### Crystals of three elements: calculated elastic constant C33 and elastic constant C11

The elastic constant C33 and elastic constant C11 shown in the table for 9 crystals of three elements are not measured but computed, using PBEsol as implemented in GPAW. While the other values are calculated, the mean atomic mass simply follows from the chemical formula of each crystal.

| crystal | structure | C33 (GPa) | C11 (GPa) | mean atomic mass (u) |
|---|---|---|---|---|
| RbLiS | P6_3/mmc | 44.02 | 59 | 41 |
| MnInF3 | R3m | 73.90 | 92 | 45 |
| Al2HgS4 | I-4 | 58.69 | 58 | 55 |
| YInN2 | P4/mmm | 297.54 | 319 | 58 |
| TiAl2Pt | P3m1 | 263.31 | 196 | 74 |
| NaSrSb | P-62m | 67.66 | 57 | 77 |
| In4SbP3 | I-42m | 85.49 | 86 | 84 |
| Cd2PI | R3m | 30.56 | 68 | 96 |
| HgCdTe2 | P-4m2 | 52.86 | 65 | 142 |

On the whole, the elastic constant C33 and the elastic constant C11 rise together: where the elastic constant C33 is higher, the elastic constant C11 is mostly higher too, with some exceptions. Compare NaSrSb with Cd2PI: NaSrSb has the higher elastic constant C33, 67.66 GPa against 30.56 GPa, while its elastic constant C11 of 57 GPa is lower than the 68 GPa of Cd2PI. Of all the crystals in the table, YInN2 has the highest elastic constant C33, at 297.54 GPa, whereas Cd2PI has the lowest elastic constant C33, at 30.56 GPa.